**Calculated density of states near the Fermi level and substitution energy for manganese-doped crystals that contain platinum**

For 8 manganese-doped crystals that contain platinum we calculated the density of states near the Fermi level and substitution energy with r2SCAN in the unnamed code, and the table collects those values.

\begin{tabular}{lrrrr}
\hline
crystal & crystal structure & defect & DOS within 0.4 eV of the Fermi level (states/eV per atom) & substitution energy (eV) \\
\hline
Al2Pt & antifluorite & Mn-doped, cell of 24 atoms & 0.415 & 3.6 \\
In2Pt & antifluorite & Mn-doped, cell of 24 atoms & 0.389 & 2.2 \\
Pt2Si & I4/mmm & Mn-doped, cell of 24 atoms & 0.266 & 1.3 \\
Mg2Pt & I4/mcm & Mn-doped, cell of 24 atoms & 0.298 & 0.5 \\
TiPt3 & Cu3Au type & Mn-doped, cell of 32 atoms & 0.568 & 0.3 \\
Pt2WMo & Pmm2 & Mn-doped, cell of 32 atoms & 0.568 & -0.2 \\
FePt3 & P4/mmm & Mn-doped, cell of 32 atoms & 0.701 & -0.9 \\
Ni3Pt & Cu3Au type & Mn-doped, cell of 32 atoms & 1.079 & -0.9 \\
\hline
\end{tabular}

There's a tendency here in the other direction. Where the density of states near the Fermi level is higher, the substitution energy is usually lower. Not every crystal fits, though. Mn-doped Al2Pt has a density of states near the Fermi level of 0.415 states/eV per atom against 0.266 states/eV per atom for Mn-doped Pt2Si, but its substitution energy, at 3.6 eV, is higher than the 1.3 eV of Mn-doped Pt2Si. For density of states near the Fermi level, the two ends are Mn-doped Ni3Pt at 1.079 states/eV per atom and Mn-doped Pt2Si at 0.266 states/eV per atom.

So the defects are taken as neutral, and each energy refers to atoms being exchanged with the pure elements.